### Minimum optical phonon frequency, maximum zone-centre phonon frequency without LO shift, volume per atom and density calculated for crystals that contain gallium

For 12 crystals that contain gallium, the minimum optical phonon frequency, maximum zone-centre phonon frequency without LO shift, volume per atom and density were obtained from PET-OMat-S calculations in UPET and are collected in the following table.

<table>
<tr><th>crystal</th><th>min. optical phonon at Γ (cm⁻¹)</th><th>max. phonon at Γ, no LO shift (cm⁻¹)</th><th>volume per atom (Å³)</th><th>density (g/cm³)</th></tr>
<tr><td>Ga3InSb4 (R3m)</td><td>28.9</td><td>206</td><td>31.65</td><td>5.32</td></tr>
<tr><td>GaCu6Sb (Pmm2)</td><td>65.1</td><td>221</td><td>13.69</td><td>8.68</td></tr>
<tr><td>ThGa2 (P6/mmm)</td><td>56.9</td><td>256</td><td>22.38</td><td>9.19</td></tr>
<tr><td>GaCu4AsO8 (I-4m2)</td><td>99.9</td><td>688</td><td>11.60</td><td>5.38</td></tr>
<tr><td>Cr3GaB4 (Pmmm)</td><td>129.0</td><td>908</td><td>8.82</td><td>6.33</td></tr>
<tr><td>Ga7As5P2 (R3m)</td><td>34.6</td><td>349</td><td>22.95</td><td>4.78</td></tr>
<tr><td>Ga3Fe3Co4Ni2 (P-3m1)</td><td>76.7</td><td>258</td><td>11.80</td><td>8.56</td></tr>
<tr><td>Sr2VGaO6 (P4/mmm)</td><td>−332.6</td><td>691</td><td>12.00</td><td>5.42</td></tr>
<tr><td>AlGaNiPd (P4mm)</td><td>96.0</td><td>300</td><td>13.50</td><td>8.05</td></tr>
<tr><td>V3Ga2Ni3N2 (P-4m2)</td><td>73.4</td><td>609</td><td>11.54</td><td>7.14</td></tr>
<tr><td>AlGa4InN6 (Cmmm)</td><td>79.7</td><td>658</td><td>10.19</td><td>6.85</td></tr>
<tr><td>MgGa2C2 (P-6m2)</td><td>−63.2</td><td>768</td><td>13.87</td><td>4.50</td></tr>
</table>

A tendency for the volume per atom to be smaller in crystals whose minimum optical phonon frequency is higher can be seen in the table. This tendency does not hold for ThGa2 and Sr2VGaO6. Although ThGa2 has the higher minimum optical phonon frequency of the two (56.9 cm⁻¹ against −332.6 cm⁻¹), its volume per atom, 22.38 Å³, is larger than that of Sr2VGaO6, 12.00 Å³. The lowest minimum optical phonon frequency is obtained for Sr2VGaO6, with −332.6 cm⁻¹, and the highest for Cr3GaB4, with 129.0 cm⁻¹. In the table, negative frequencies denote imaginary modes, and any such mode shows that the structure is unstable in the form considered. It should be kept in mind that such calculations give no indication of whether every one of these crystals can be synthesized. Some are known only on paper.